We calculated the density of states near the Fermi level, change in volume per atom and substitution energy of 11 bismuth-doped crystals with rev-vdW-DF2. The runs were done in VASP 6.6.1. The table below collects the results.

| crystal | crystal structure | defect | DOS within 0.4 eV of the Fermi level (states/eV per atom) | change in volume (%) | substitution energy (eV) |
|---|---|---|---|---|---|
| TaW3S8 | Pmm2 | Bi-doped, cell of 24 atoms | 0.38 | 5.26 | 5.614 |
| NbW2MoS8 | Pmm2 | Bi-doped, cell of 24 atoms | 0.42 | 5.33 | 5.543 |
| TaWS4 | P-6m2 | Bi-doped, cell of 24 atoms | 0.26 | 4.26 | 5.285 |
| VS2 | P6_3mc | Bi-doped, cell of 24 atoms | 0.62 | 9.38 | 4.803 |
| TaWSeS3 | P3m1 | Bi-doped, cell of 36 atoms | 0.47 | 0.84 | 2.293 |
| ZrMoTe2Se2 | P3m1 | Bi-doped, cell of 24 atoms | 0.49 | 0.47 | 2.284 |
| TiMo3Te5Se3 | P3m1 | Bi-doped, cell of 36 atoms | 0.34 | 1.34 | 1.710 |
| ZrHfTeSe3 | P3m1 | Bi-doped, cell of 24 atoms | 0.28 | −0.52 | 1.417 |
| HfTaTe4 | P2/m | Bi-doped, cell of 24 atoms | 0.50 | −0.15 | 1.282 |
| NbW3SeS7 | P3m1 | Bi-doped, cell of 48 atoms | 0.16 | 0.83 | 0.991 |
| PtMoTeSe3 | P3m1 | Bi-doped, cell of 24 atoms | 0.53 | −1.41 | 0.984 |

Among these crystals, the change in volume per atom is largest for Bi-doped VS2 (9.38 %). It is smallest for Bi-doped PtMoTeSe3 (−1.41 %). In most cases, the crystals with a larger change in volume per atom also have a higher substitution energy. Bi-doped VS2 and Bi-doped TaW3S8 form an exception. Bi-doped VS2 leads in change in volume per atom, with 9.38 % against 5.26 %. Its substitution energy is lower nonetheless, with 4.803 eV against 5.614 eV. For the 6 crystals that contain selenium, the change in volume per atom averages 0.26 %. For the others, it averages 4.82 %.

Defect energies are for neutral defects. Atoms are exchanged with the pure elements.